# Work function and density of states near the Fermi level for a set of films that contain scandium

The work function and density of states near the Fermi level in the following table are calculated values. They were obtained with PBE in Quantum ESPRESSO 7.5 for 15 films that contain scandium. For the structure relaxation, PBEsol was used, which is not the method behind the values shown here.

| crystal | crystal structure | film | work function (eV) | DOS within 0.2 eV of the Fermi level (states/eV per atom) |
|---|---|---|---|---|
| ScS(110) | rock salt | 10.9 Å | 3.022 | 0.48 |
| ScTaB2(110) | Pmn2_1 | 8.4 Å | 3.745 | 0.52 |
| ScHfPt3Si2(010) | – | 9 Å, Hf at the surface | 4.206 | 0.39 |
| La2ScAg3(110) | – | 7 Å, La at the surface | 2.677 | 1.22 |
| ScZn2Ag3(110) | – | 7 Å, Zn at the surface | 4.141 | 0.64 |
| Sc2Pt3Si2(010) | – | 9 Å, Sc at the surface | 3.755 | 0.48 |
| ScSi(100) | Cmcm | 7.9 Å | 3.966 | 0.95 |
| ScIn2Se3(001) | – | 8 Å, In at the surface | 4.229 | 0.81 |
| ScPb2Se3(001) | – | 8 Å, Pb at the surface | 3.104 | 0.52 |
| ScAg(110) | – | 7 Å, Sc at the surface | 3.536 | 1.21 |
| Li5Sc2(110) | – | 11 Å, Sc at the surface | 3.099 | 1.20 |
| YSc2N3(10-10) | P-3m1 | 8.5 Å | 3.637 | 0.38 |
| LaSc2S3(110) | – | 11 Å, La at the surface | 2.242 | 0.57 |
| ScSe(001) | – | 8 Å, Sc at the surface | 2.953 | 0.54 |
| Sc2ZnPt(110) | Heusler | 9.3 Å | 3.655 | 0.76 |

In this table, the work function and the density of states near the Fermi level show no clear relation. The 3 crystals that contain silicon have a mean work function of 3.976 eV, the others one of 3.337 eV.